For 8 crystals of space group R-3m we calculated the minimum direct gap and effective hole mass with PBEsol in FLEUR, and the results are gathered in the table below. Before these calculations, all structures were relaxed with r2SCAN. While the other values are calculated, the mean atomic mass is read off from the composition given by the formula.

| crystal | mean atomic mass (u) | minimum direct gap (eV) | hole mass (mₑ) |
|---|---|---|---|
| Li2HCl | 13 | 3.87 | 0.752 |
| ZrGeO4 | 38 | 1.85 | 0.973 |
| ScInN2 | 47 | 2.43 | 0.404 |
| HfGeO4 | 53 | 1.96 | 0.915 |
| KICl2 | 59 | 2.36 | 1.302 |
| RbICl2 | 71 | 2.36 | 1.319 |
| NaTlS2 | 73 | 0.86 | 0.774 |
| NaCuI2 | 85 | 1.52 | 1.038 |

Sorting the table by mean atomic mass shows the minimum direct gap mostly falling, so crystals with a higher mean atomic mass usually have a smaller minimum direct gap. One exception to this is KICl2, which has a higher mean atomic mass than ZrGeO4 (59 u against 38 u), yet its minimum direct gap of 2.36 eV is larger than the 1.85 eV of ZrGeO4. The minimum direct gap ranges from 0.86 eV for NaTlS2 up to 3.87 eV for Li2HCl.